### Calculated values of lattice parameter a, formation energy and minimum direct gap across crystals of space group I-4

For 6 crystals of space group I-4, the lattice parameter a, formation energy and minimum direct gap were calculated with vdW-DF-cx using SIESTA, and the results are collected in the table below. The mean atomic mass in the table is not a calculated result but follows directly from the chemical formula.

| crystal | a (Å) | formation energy (eV/atom) | minimum direct gap (eV) | mean atomic mass (u) |
|---|---|---|---|---|
| MgAl2GeN4 | 4.49 | -1.2139 | 2.89 | 25.9 |
| Li2ZnSnS4 | 5.65 | -1.0759 | 2.06 | 40.8 |
| MgGa2GeN4 | 4.55 | -0.7658 | 1.84 | 36.6 |
| Cu2ZnSnS4 | 5.42 | -0.5965 | 0.16 | 54.9 |
| ZnAg2SnS4 | 5.80 | -0.5030 | 0.43 | 66.0 |
| MgIn2GeN4 | 4.81 | -0.4722 | 0.81 | 47.8 |

As a rule, though not in every case, the mean atomic mass is higher where the lattice parameter a is larger. The tendency does not hold for Li2ZnSnS4 and Cu2ZnSnS4. The lattice parameter a is 5.65 Å for Li2ZnSnS4 and 5.42 Å for Cu2ZnSnS4, while the mean atomic mass is 40.8 u and 54.9 u respectively, so the mean atomic mass of Li2ZnSnS4 is lower.

The lattice parameter a increases at each step along MgAl2GeN4 4.49 Å, MgGa2GeN4 4.55 Å, MgIn2GeN4 4.81 Å, in which a single element is replaced by the next one down its group. ZnAg2SnS4 tops the table for lattice parameter a with 5.80 Å, while MgAl2GeN4 comes last with 4.49 Å.

Some of the crystals considered here exist only on paper, and the calculations do not show which of them can be made.